Listed below are the surface energy and mean nearest-neighbour distance of 9 films with (010) faces. All values were calculated at the MACE-MPA-0 level, with MACE 0.3.16 used throughout.

\begin{tabular}{lrrrr}
\hline
crystal & crystal structure & film & surface energy (J/m²) & mean nearest-neighbour distance (Å) \\
\hline
NbTe2(010) & C2/m & 3.6 Å & 0.351 & 2.703 \\
Ga3As2P(010) & Imm2 & 17.8 Å & 0.578 & 2.407 \\
TiGeO4(010) & Cmmm & 12.9 Å & 0.707 & 1.877 \\
HfGeO4(010) & Cmmm & 13.3 Å & 0.951 & 1.939 \\
TiSiGe(010) & C2/c & 16.7 Å & 1.451 & 2.597 \\
NiPdSi2(010) & P2\_1/m & 6.7 Å & 1.564 & 2.308 \\
ZrTa4C5(010) & Immm & 4.5 Å & 1.994 & 2.144 \\
W2MoSi6(010) & Fmmm & 11.8 Å & 2.244 & 2.572 \\
Ta2VCN2(010) & Amm2 & 13.6 Å & 2.693 & 1.984 \\
\hline
\end{tabular}

Among the crystals listed, the surface energy is highest for Ta2VCN2(010), at 2.693 J/m², and lowest for NbTe2(010), at 0.351 J/m². The surface energy and the mean nearest-neighbour distance appear to be unrelated within this set.